**The maximum atomic spin moment and surface energy of films with (001) faces that contain cobalt**

For 10 films with (001) faces that contain cobalt, the maximum atomic spin moment and surface energy were calculated with PBEsol using Quantum ESPRESSO 7.5, and the results are collected in the following table.

```
crystal        crystal structure    film  max. spin moment of an atom (μB)  surface energy (J/m²)
Co2Rh(001)                  Immm  11.5 Å                             1.931                   2.66
FeCo(001)                   P2/c   8.0 Å                             2.769                   2.87
Fe4Co(001)                I4/mmm   7.0 Å                             2.895                   3.03
Mn2Co(001)                  Fmmm   6.0 Å                             1.726                   3.35
Co2NiCu2(001)               Immm  18.6 Å                             1.857                   3.22
Co4Ru(001)                  C2/m  15.8 Å                             1.756                   3.11
Fe2Co(001)                  Fmmm   5.9 Å                             2.685                   2.87
Fe3Co2(001)               I4/mmm  21.1 Å                             2.905                   2.96
Co3B(001)                   Pnma   4.3 Å                             1.597                   3.02
Co2Cu3(001)                 Immm  12.2 Å                             1.670                   2.01
```

Among all entries, the highest surface energy is found for Mn2Co(001) and the lowest surface energy for Co2Cu3(001), with values of 3.35 J/m² and 2.01 J/m² respectively. Here the surface energy varies without any evident dependence on the maximum atomic spin moment.